**Crystals of space group P6_3mc compared by minimum direct gap, density and lattice parameter a**

I run rVV10 calculations in Quantum ESPRESSO for 6 crystals of space group P6_3mc, and the table shows the resulting minimum direct gap, density and lattice parameter a.

| crystal | minimum direct gap (eV) | density (g/cm³) | a (Å) |
|---|---|---|---|
| PbCl2 | 3.55 | 5.34 | 4.794 |
| PbI2 | 1.98 | 5.99 | 4.598 |
| PbBr2 | 2.24 | 5.74 | 4.453 |
| MgS | 3.26 | 2.04 | 4.027 |
| ZnS | 1.82 | 3.98 | 3.858 |
| SnS2 | 1.20 | 4.29 | 3.739 |

- The minimum direct gap and the lattice parameter a mostly go together. A larger minimum direct gap usually comes with a larger lattice parameter a.
- Compare MgS with PbI2. The minimum direct gap is 3.26 eV for MgS and 1.98 eV for PbI2. The lattice parameter a is 4.027 Å and 4.598 Å. So MgS has the larger minimum direct gap and yet the smaller lattice parameter a.
- The minimum direct gap ranges from 1.20 eV for SnS2 up to 3.55 eV for PbCl2.